Calculated minimum direct gaps for crystals of four elements

Calculated with PBE+D3(BJ) in GPAW: minimum direct gaps of 12 crystals of four elements. Geometries were taken from LDA relaxations done before these calculations. No calculation went into the mean atomic mass. It is taken from the formula.

| crystal | structure | mean atomic mass (u) | minimum direct gap (eV) |
|---|---|---|---|
| AlIn2As2P | Cm | 72.9 | 0.84 |
| ZnCdHgS3 | Imm2 | 79.1 | 0.79 |
| Mg2SiGeN4 | P2_1 | 25.7 | 3.85 |
| Rb2LiBiCl6 | P4/mmm | 60.0 | 1.42 |
| Al3Ga5As5P3 | P3m1 | 56.1 | 1.07 |
| GaInAsP | P3m1 | 72.6 | 0.53 |
| Cs2LiBiCl6 | P4/mmm | 69.4 | 1.35 |
| Zn2SiGeN4 | P2_1 | 35.9 | 2.88 |
| AlGa5AsP5 | Cm | 50.4 | 0.98 |
| AlGaIn6N8 | P3m1 | 56.1 | 0.47 |
| NaLaSn2O6 | Pmm2 | 49.5 | 2.53 |
| AlInAsP | R3m | 61.9 | 1.39 |

The table shows a tendency: a larger minimum direct gap goes mostly with a lower mean atomic mass. Against the trend, Cs2LiBiCl6 has a larger minimum direct gap than AlGaIn6N8, 1.35 eV against 0.47 eV, and a mean atomic mass that is higher, 69.4 u against 56.1 u. Of all entries, Mg2SiGeN4 shows the largest minimum direct gap (3.85 eV) and AlGaIn6N8 the smallest (0.47 eV).